# Helium interstitials in crystals that contain oxygen: maximum gap near the Fermi level and maximum shift of a host atom

Using VASP with PBEsol, we computed the maximum gap near the Fermi level and maximum shift of a host atom of 12 helium interstitials in crystals that contain oxygen. The table gives the values.

\begin{tabular}{lrrrr}
\hline
crystal & crystal structure & defect & max. gap near the Fermi level (eV) & max. shift of a host atom (Å) \\
\hline
ZrO2 & Pnma & He interstitial, cell of 25 atoms & 4.3 & 0.0 \\
Li2ZrTeO6 & R3 & He interstitial, cell of 41 atoms & 3.0 & 0.2 \\
ZrMnO3 & R3c & He interstitial, cell of 41 atoms & 1.6 & 0.2 \\
NaLiTa2O6 & R3 & He interstitial, cell of 41 atoms & 4.5 & 0.1 \\
Ba2SrP2O8 & R-3m & He interstitial, cell of 27 atoms & 5.4 & 0.5 \\
K2ZrO3 & Pnma & He interstitial, cell of 25 atoms & 3.9 & 0.2 \\
TiO2 & Pbcn & He interstitial, cell of 25 atoms & 2.6 & 0.1 \\
MgZnO2 & P3m1 & He interstitial, cell of 37 atoms & 1.8 & 0.0 \\
Na2CdSiO4 & C222\_1 & He interstitial, cell of 33 atoms & 2.5 & 0.5 \\
SiO2 & P4\_12\_12 & He interstitial, cell of 25 atoms & 5.7 & 0.0 \\
Al2SiO5 & Pnma & He interstitial, cell of 33 atoms & 5.1 & 0.2 \\
GeO2 & I-42d & He interstitial, cell of 25 atoms & 3.8 & 0.0 \\
\hline
\end{tabular}

At the top of the range for maximum gap near the Fermi level was the He interstitial in SiO2 with 5.7 eV. At the bottom was the He interstitial in ZrMnO3 with 1.6 eV. Sorting the crystals by maximum shift of a host atom did not bring the maximum gap near the Fermi level into any clear order.